### Results for crystals of two elements: densities of states near the Fermi level

Using GPAW at the MS2 level, we obtain the densities of states near the Fermi level of 7 crystals of two elements, listed in the table. A relaxation with PBE precedes these calculations and fixes the structures. The formula fixes the mean atomic mass, so this column is not a calculated result.

\begin{tabular}{lrrr}
\hline
crystal & structure & mean atomic mass (u) & DOS within 0.2 eV of the Fermi level (states/eV per atom) \\
\hline
NiCu6 & C2/m & 62.9 & 0.44 \\
TaN & WC type & 97.5 & 0.03 \\
Al2Cu & CdI2 type & 39.2 & 0.27 \\
W6Mo & R-3 & 171.3 & 0.44 \\
InNi & P6/mmm & 86.8 & 0.44 \\
Pt3Sn & Cu3Au type & 176.0 & 0.31 \\
PtSi & zinc blende & 111.6 & 0.41 \\
\hline
\end{tabular}

We find no clear connection between the mean atomic mass and the density of states near the Fermi level here.